For 12 point defects in crystals that contain germanium, we calculated the change in volume per atom and density of states near the Fermi level with LAK in VASP, and the results are listed in the table.

<table>
<tr><th>crystal</th><th>crystal structure</th><th>defect</th><th>change in volume (%)</th><th>DOS within 0.4 eV of the Fermi level (states/eV per atom)</th></tr>
<tr><td>Ti3GeC2</td><td>P6_3/mmc</td><td>16.7% Sn</td><td>1.410</td><td>0.308</td></tr>
<tr><td>NiPdSiGe</td><td>Pmm2</td><td>25% Cu</td><td>1.247</td><td>0.352</td></tr>
<tr><td>W3Si5Ge</td><td>Fmm2</td><td>Ga-doped, cell of 27 atoms</td><td>0.746</td><td>0.157</td></tr>
<tr><td>Si2Ge3Sn</td><td>P3m1</td><td>Bi-doped, cell of 24 atoms</td><td>4.497</td><td>0.124</td></tr>
<tr><td>Pt3IrSi3Ge</td><td>Pm</td><td>8.33% Ga</td><td>1.080</td><td>0.249</td></tr>
<tr><td>Ge3C</td><td>P-4m2</td><td>16.7% Ga</td><td>-0.424</td><td>0.132</td></tr>
<tr><td>Pd4Si3Ge</td><td>Pm</td><td>16.7% Sb, −3% biaxial strain in the (010) plane</td><td>4.464</td><td>0.282</td></tr>
<tr><td>Si3Ge4Sn3C2</td><td>Pmm2</td><td>25% As</td><td>0.823</td><td>0.259</td></tr>
<tr><td>Hf5Ge3</td><td>P6_3/mcm</td><td>16.7% Al</td><td>0.740</td><td>0.468</td></tr>
<tr><td>Ti3Co3SiGe2</td><td>P-6</td><td>16.7% As</td><td>-0.265</td><td>0.686</td></tr>
<tr><td>SiGeSn</td><td>P3m1</td><td>25% Ga</td><td>-3.392</td><td>0.175</td></tr>
<tr><td>PdPt3Si3Ge</td><td>Pm</td><td>16.7% As, +1.5% biaxial strain in the (100) plane</td><td>1.859</td><td>0.290</td></tr>
</table>

The change in volume per atom runs from -3.392 % for SiGeSn with 25% Ga up to 4.497 % for Bi-doped Si2Ge3Sn. For this set of crystals, change in volume per atom and density of states near the Fermi level appear to be unrelated. Among the crystals that contain palladium, of which there are 3, the change in volume per atom averages 2.523 %. The rest of the table averages 0.579 %.